For 10 crystals that contain molybdenum we compute the Poisson's ratio, elastic constant C33, elastic constant C13 and elastic constant C44 with MACE-MPA-0, using MACE, and collect the results in the table below.

\begin{tabular}{lrrrrr}
\hline
crystal & structure & Poisson's ratio & C33 (GPa) & C13 (GPa) & C44 (GPa) \\
\hline
Ti2CoMo & P4/mmm & 0.383 & 240.9 & 119.35 & 34.15 \\
NbMo & R-3m & 0.368 & 344.3 & 141.62 & 8.56 \\
CuAgIrMo & P3m1 & 0.351 & 228.9 & 90.55 & 35.56 \\
TiMo2 & CdI2 type & 0.343 & 280.0 & 173.80 & 99.24 \\
ZrMoN2 & P6\_3/mmc & 0.324 & 560.5 & 234.57 & 116.77 \\
MnAl2Mo3 & P4mm & 0.322 & 231.6 & 136.52 & 74.32 \\
TaMo3N4 & P-3m1 & 0.305 & 815.2 & 269.14 & 167.60 \\
IrMo & R-3m & 0.299 & 553.5 & 189.36 & 141.52 \\
Rh6WMo & P-6m2 & 0.295 & 523.2 & 197.21 & 123.44 \\
TiIr3Ru3Mo & P4mm & 0.274 & 457.1 & 215.56 & 178.62 \\
\hline
\end{tabular}

- Ti2CoMo shows the highest Poisson's ratio in the table (0.383), while TiIr3Ru3Mo shows the lowest (0.274).
- The elastic constant C44 and the Poisson's ratio largely run against each other: where the elastic constant C44 is higher, the Poisson's ratio is usually lower.
- Compare TaMo3N4 with Rh6WMo. The elastic constant C44 of TaMo3N4 is higher (167.60 GPa against 123.44 GPa), while its Poisson's ratio is higher (0.305 against 0.295).